# The formation energy, mean nearest-neighbour distance and density of crystals of space group Ima2

VASP 6.6.1 was used to compute the formation energy, mean nearest-neighbour distance and density of 20 crystals of space group Ima2 with PBEsol. The table collects the results. Unlike the other values, the mean atomic mass is fixed by the formula alone.

| crystal | formation energy (eV/atom) | mean atomic mass (u) | mean nearest-neighbour distance (Å) | density (g/cm³) |
|---|---|---|---|---|
| SnCN2 | 0.634 | 40 | 1.68 | 6.29 |
| InBAsP | 0.135 | 58 | 2.19 | 5.13 |
| ZrFePb | 0.016 | 118 | 2.62 | 10.62 |
| Al3BSbAs3 | -0.088 | 55 | 2.29 | 4.17 |
| GaInSbAs | -0.131 | 95 | 2.58 | 5.57 |
| NbAg3Se4 | -0.191 | 92 | 2.49 | 6.01 |
| TaGeP2Cl | -0.193 | 70 | 2.37 | 5.61 |
| In2PBr | -0.196 | 85 | 2.78 | 5.30 |
| Ga2PN | -0.259 | 46 | 2.07 | 4.94 |
| Ga4AsP2N | -0.261 | 54 | 2.17 | 4.91 |
| Pb2TeS | -0.283 | 144 | 2.97 | 8.23 |
| FeNiB | -0.299 | 42 | 2.11 | 8.04 |
| CoNiB | -0.301 | 43 | 2.09 | 8.48 |
| AlGa2InAsP3 | -0.352 | 56 | 2.40 | 4.23 |
| MnFeB | -0.401 | 41 | 2.10 | 7.96 |
| Al2AsP | -0.497 | 40 | 2.39 | 3.06 |
| GaAlN2 | -1.057 | 31 | 1.90 | 4.74 |
| MgZn2HgO4 | -1.423 | 52 | 1.99 | 6.35 |
| MgZnO2 | -2.089 | 30 | 1.97 | 4.26 |
| Lu2SO2 | -3.040 | 83 | 2.29 | 8.54 |

Pb2TeS has the largest mean nearest-neighbour distance in the table, at 2.97 Å. SnCN2 has the smallest, at 1.68 Å. As a rule, the mean nearest-neighbour distance goes up with the mean atomic mass. It is a tendency, not a law. Not every crystal fits. MgZn2HgO4 has a higher mean atomic mass than Al2AsP, 52 u against 40 u. Yet its mean nearest-neighbour distance is smaller, 1.99 Å against 2.39 Å.